Calculations with PBEsol in VASP 6.6.1 give the change in volume per atom, substitution energy, distance to the site's neighbours and maximum gap near the Fermi level shown here. The set holds 9 point defects in crystals that contain aluminium.

```
crystal    crystal structure                                                                 defect  change in volume (%)  substitution energy (eV)  mean distance to neighbours (Å)  max. gap near the Fermi level (eV)
Al2In3As5                 Cm                                             Te-doped, cell of 30 atoms                 2.626                     0.760                             2.83                               0.309
InAlN2                   R3m                                             Si-doped, cell of 28 atoms                −3.277                    −2.557                             1.77                               1.231
Al3AsP2                 P3m1                                             Ga-doped, cell of 24 atoms                −0.116                     0.373                             2.38                               1.250
AlInP2                 I-42d                                             Cd-doped, cell of 32 atoms                −0.145                     1.140                             2.54                               1.581
Al2CdS4               spinel                                              P-doped, cell of 28 atoms                 0.409                     2.585                             2.45                               1.819
AlGaO3                  C2/m                                             Cd-doped, cell of 30 atoms                 4.251                     7.273                             2.22                               2.732
ZnAl2O4                 Cmcm                                             In-doped, cell of 42 atoms                 2.961                     2.458                             2.26                               2.997
LiAlO2                  R-3m  Pb-doped, −0.75% biaxial strain in the (0001) plane, cell of 28 atoms                 3.001                    10.184                             2.20                               3.060
Al2O3                   R-3c                                              F-doped, cell of 40 atoms                 2.543                     4.172                             2.07                               5.478
```

Crystals with a larger maximum gap near the Fermi level mostly have a higher substitution energy as well. The trend is not strict. One exception is Si-doped InAlN2 compared with Te-doped Al2In3As5. The maximum gap near the Fermi level of Si-doped InAlN2 is larger (1.231 eV against 0.309 eV). Its substitution energy, −2.557 eV, is still lower than the 0.760 eV of Te-doped Al2In3As5. Neutral defects are considered. Atoms are exchanged with the pure elements when the energies are computed.